Table of minimum direct gap and effective hole mass for crystals that contain aluminium

8 crystals that contain aluminium listed. Their minimum direct gap and effective hole mass were calculated with LAK, run in VASP 6.6.1. Crystal structures: relaxed with PBE first. The values here were calculated on those. Mean atomic mass here is a formula value, not an output of the runs.

\begin{tabular}{lrrrr}
\hline
crystal & structure & mean atomic mass (u) & minimum direct gap (eV) & hole mass (mₑ) \\
\hline
Al3InO6 & Cm & 29.18 & 3.471 & 5.046 \\
Al2Ga3As5 & I-4m2 & 63.77 & 1.644 & 0.198 \\
Sc3AlN4 & R-3m & 27.23 & 2.151 & 0.433 \\
AlB3N4 & R3m & 14.43 & 4.995 & 0.857 \\
Al2BAsN4 & Pm & 24.47 & 2.811 & 1.287 \\
ScAlO3 & R3c & 23.99 & 5.500 & 1.143 \\
Al2CuAuO4 & P-6m2 & 47.31 & 2.628 & 0.576 \\
Al2Ga3Sb5 & I-4m2 & 87.19 & 0.853 & 0.129 \\
\hline
\end{tabular}

Al3InO6 has the largest effective hole mass in the table, 5.046 mₑ. Al2Ga3Sb5 has the smallest, 0.129 mₑ. Effective hole mass and minimum direct gap tend to rise together here. There are exceptions. Al3InO6 is an exception with respect to ScAlO3. Its effective hole mass is larger (5.046 mₑ against 1.143 mₑ), but its minimum direct gap is smaller (3.471 eV against 5.500 eV). A further exception is Al2BAsN4 versus AlB3N4. Al2BAsN4 has effective hole mass 1.287 mₑ and minimum direct gap 2.811 eV. AlB3N4 has effective hole mass 0.857 mₑ and minimum direct gap 4.995 eV. The larger effective hole mass goes with the smaller minimum direct gap here too. The 3 crystals that contain oxygen average 2.255 mₑ in effective hole mass. The others average 0.581 mₑ.